Calculations with PET-OMat-S in UPET give the volume per atom, minimum optical phonon frequency and elastic constant C44 of the 12 crystals of space group I-4m2 shown in the table. The mean atomic mass follows directly from the composition and is not a result of the calculations.

| crystal | volume per atom (Å³) | mean atomic mass (u) | min. optical phonon at Γ (cm⁻¹) | C44 (GPa) |
|---|---|---|---|---|
| B3PN2 | 7.68 | 15.2 | 315.82 | 234.73 |
| Si4PbC5 | 11.84 | 38.0 | 105.58 | 162.39 |
| Ti2W2CN | 12.73 | 81.6 | 79.43 | 61.16 |
| TaCoNiSi2 | 12.82 | 70.9 | 128.85 | 88.80 |
| TiMoC | 12.97 | 51.9 | 133.60 | 51.17 |
| Al3PN2 | 13.42 | 23.3 | 197.23 | 101.85 |
| LaCoAgGe2 | 19.44 | 90.2 | 82.30 | 56.31 |
| GeSn3C2 | 20.39 | 75.5 | 69.15 | 53.72 |
| GePb3C2 | 23.64 | 119.7 | 46.20 | 35.36 |
| In5As4N | 26.35 | 88.8 | 39.97 | 35.34 |
| In5SbP4 | 28.30 | 82.0 | 37.43 | 34.12 |
| Mg2HgTe3 | 35.27 | 105.3 | 28.34 | 16.11 |

The volume per atom broadly runs against the elastic constant C44: crystals whose elastic constant C44 is higher mostly have a smaller volume per atom. Although the elastic constant C44 of Al3PN2 is higher than that of Ti2W2CN (101.85 GPa against 61.16 GPa), its volume per atom is larger (13.42 Å³ against 12.73 Å³). The mean elastic constant C44 is 123.57 GPa for the 3 crystals that contain phosphorus and 62.26 GPa for the remainder.